Results of a calculation of band gaps for crystals of space group P6_3/mmc

We calculated the band gaps of 7 crystals of space group P6_3/mmc with PBE+D2 as implemented in Quantum ESPRESSO, and the table that follows reports the values obtained. As a preliminary step, the crystal structures had been relaxed with PBE+D3(BJ), and these structures were then used unchanged. No calculation was needed for the mean atomic mass, which is obtained directly from the chemical formula.

```
crystal  band gap (eV)  mean atomic mass (u)
ZrTe2              0.0                   115
NbS2               0.0                    52
ZrS2               0.0                    52
InTe               0.2                   121
MoSe2              0.7                    85
MoS2               0.8                    53
SiC                1.0                    20
```

Sorting the crystals by mean atomic mass does not bring their band gap into any recognizable order. For NbS2 the mean atomic mass is 52 u and for MoS2 it is 53 u, so the two hardly differ, yet the band gap amounts to 0.0 eV in the first case and 0.8 eV in the second.